## Mean nearest-neighbour distance and band gap of crystals of space group Pm: Calculated Values

The mean nearest-neighbour distance and band gap of 9 crystals of space group Pm were computed in VASP 6.6.1 at the rev-vdW-DF2 level and are listed here.

| crystal | mean nearest-neighbour distance (Å) | band gap (eV) |
|---|---|---|
| Mg2ZnSn3O6 | 2.0459 | 1.390 |
| W3MoTe3S5 | 2.4887 | 0.790 |
| Ge2Pb2TeSe3 | 2.7947 | 0.276 |
| HfPtSe3S | 2.5150 | 0.195 |
| GaIn3Se4 | 2.5979 | 0.167 |
| SnPb3TeSe3 | 3.0274 | 0.000 |
| HfTiTe2Se2 | 2.6606 | 0.000 |
| HfWMo2Te7Se | 2.7087 | 0.000 |
| Mn2Ge2TeSe3 | 2.6786 | 0.000 |

- The mean nearest-neighbour distance barely differs between W3MoTe3S5 (2.4887 Å) and HfPtSe3S (2.5150 Å), while the band gap does: 0.790 eV against 0.195 eV.
- As the mean nearest-neighbour distance increases, the band gap mostly decreases.
- Ge2Pb2TeSe3 and HfTiTe2Se2 run against this tendency: Ge2Pb2TeSe3 has the larger mean nearest-neighbour distance (2.7947 Å against 2.6606 Å), yet its band gap is larger, 0.276 eV against 0.000 eV.